Below are the shear modulus, mean nearest-neighbour distance and bulk modulus of 9 crystals of space group Cm. All values come from calculations with PET-MAD-S 1.6 in UPET.

```json
[
  {"crystal": "TaNbMo3", "shear modulus (GPa)": 79.45, "mean nearest-neighbour distance (Å)": 2.7479, "bulk modulus (GPa)": 168.7},
  {"crystal": "Cd7Te5SeS", "shear modulus (GPa)": 12.89, "mean nearest-neighbour distance (Å)": 2.7209, "bulk modulus (GPa)": 40.8},
  {"crystal": "ZnCd3Se4", "shear modulus (GPa)": 17.60, "mean nearest-neighbour distance (Å)": 2.5647, "bulk modulus (GPa)": 50.5},
  {"crystal": "Ga2In3As2P3", "shear modulus (GPa)": 35.31, "mean nearest-neighbour distance (Å)": 2.4522, "bulk modulus (GPa)": 64.4},
  {"crystal": "Ga7Sb3P4", "shear modulus (GPa)": 40.49, "mean nearest-neighbour distance (Å)": 2.4214, "bulk modulus (GPa)": 62.6},
  {"crystal": "Y3Sc3AlN7", "shear modulus (GPa)": 119.14, "mean nearest-neighbour distance (Å)": 2.2042, "bulk modulus (GPa)": 161.0},
  {"crystal": "Y2GaIn3N6", "shear modulus (GPa)": 43.03, "mean nearest-neighbour distance (Å)": 2.1086, "bulk modulus (GPa)": 129.4},
  {"crystal": "YSc2AlGaN5", "shear modulus (GPa)": 103.46, "mean nearest-neighbour distance (Å)": 2.0980, "bulk modulus (GPa)": 185.0},
  {"crystal": "Si4GeC5", "shear modulus (GPa)": 170.90, "mean nearest-neighbour distance (Å)": 1.8923, "bulk modulus (GPa)": 200.8}
]
```

- The mean nearest-neighbour distance ranges from 1.8923 Å for Si4GeC5 to 2.7479 Å for TaNbMo3.
- The shear modulus and the mean nearest-neighbour distance tend to move in opposite directions: crystals with a higher shear modulus mostly show a smaller mean nearest-neighbour distance.
- The tendency does not hold for TaNbMo3 and Ga2In3As2P3. Of the two, TaNbMo3 has the higher shear modulus (79.45 GPa against 35.31 GPa), while its mean nearest-neighbour distance is larger: 2.7479 Å against 2.4522 Å.